### Density of states at the Fermi level and Fermi velocity for a set of crystals that contain tungsten

Each row gives one of 9 crystals that contain tungsten. The columns hold the density of states at the Fermi level and Fermi velocity, as calculated with LDA in Quantum ESPRESSO.

| crystal | structure | DOS at the Fermi level (states/eV per atom) | mean Fermi velocity (×10⁵ m/s) |
|---|---|---|---|
| AgW | Cmme | 0.5 | 6.1 |
| WC | zinc blende | 0.5 | 4.8 |
| PtW | P4/nmm | 0.5 | 5.9 |
| CuW | Cmme | 0.5 | 5.9 |
| WC | rock salt | 0.5 | 7.4 |
| AlW | Cmme | 0.6 | 5.0 |
| IrW | P4/nmm | 0.6 | 5.3 |
| ReW2 | Fmmm | 0.8 | 7.1 |
| AlW3 | Fm-3m | 0.8 | 4.9 |

WC (rock salt) has the highest Fermi velocity in the table, at 7.4 ×10⁵ m/s. WC (zinc blende) has the lowest, at 4.8 ×10⁵ m/s. In this set, the density of states at the Fermi level does not follow the Fermi velocity in any clear way.